The change in volume per atom, distance to the site's neighbours and density of states near the Fermi level given here for 15 gold-doped crystals are calculated values (PBEsol, GPAW).

```
crystal     crystal structure                                                              defect  change in volume (%)  mean distance to neighbours (Å)  DOS within 0.4 eV of the Fermi level (states/eV per atom)
Ti                        hcp                                          Au-doped, cell of 36 atoms                 -0.14                             2.87                                                       1.28
Zr2Rh                  I4/mcm                                          Au-doped, cell of 24 atoms                  0.81                             2.83                                                       1.23
PtIrMo6                  Pm-3                                          Au-doped, cell of 32 atoms                  0.47                             2.79                                                       1.01
ZnPt3              Cu3Au type                                          Au-doped, cell of 32 atoms                  0.50                             2.77                                                       0.76
PdTe                NiAs type                                          Au-doped, cell of 32 atoms                  0.93                             2.85                                                       0.50
Al5Cu                   P-3m1                                          Au-doped, cell of 24 atoms                  1.59                             2.75                                                       0.40
Al6Ag                     R-3                                          Au-doped, cell of 28 atoms                 -0.17                             2.85                                                       0.38
ZrCuSi2                P4/nmm                                          Au-doped, cell of 32 atoms                  1.35                             2.58                                                       0.38
Al3Rh              Cu3Au type                                          Au-doped, cell of 32 atoms                  1.51                             2.79                                                       0.35
Al2Cu                   P-3m1  Au-doped, +2% biaxial strain in the (0001) plane, cell of 27 atoms                  0.70                             2.78                                                       0.29
Cu                        fcc                                          Au-doped, cell of 27 atoms                  2.24                             2.60                                                       0.28
CoSi2                    R-3m   Au-doped, −1% biaxial strain in the (111) plane, cell of 24 atoms                  2.45                             2.48                                                       0.28
NiPtIr2Si4                 Pm                                          Au-doped, cell of 32 atoms                  0.69                             2.64                                                       0.24
Al3NiCu                 P-3m1                                          Au-doped, cell of 30 atoms                  1.79                             2.67                                                       0.21
SrZn13                  Fm-3c                                          Au-doped, cell of 28 atoms                  1.72                             2.67                                                       0.16
```

Crystals with a higher density of states near the Fermi level tend to have a larger distance to the site's neighbours, although not without exception. Compared with Au-doped Al6Ag, Au-doped ZnPt3 has a higher density of states near the Fermi level (0.76 states/eV per atom against 0.38 states/eV per atom) and nevertheless a smaller distance to the site's neighbours (2.77 Å against 2.85 Å). Among the listed crystals, the density of states near the Fermi level is highest for Au-doped Ti (1.28 states/eV per atom) and lowest for Au-doped SrZn13 (0.16 states/eV per atom).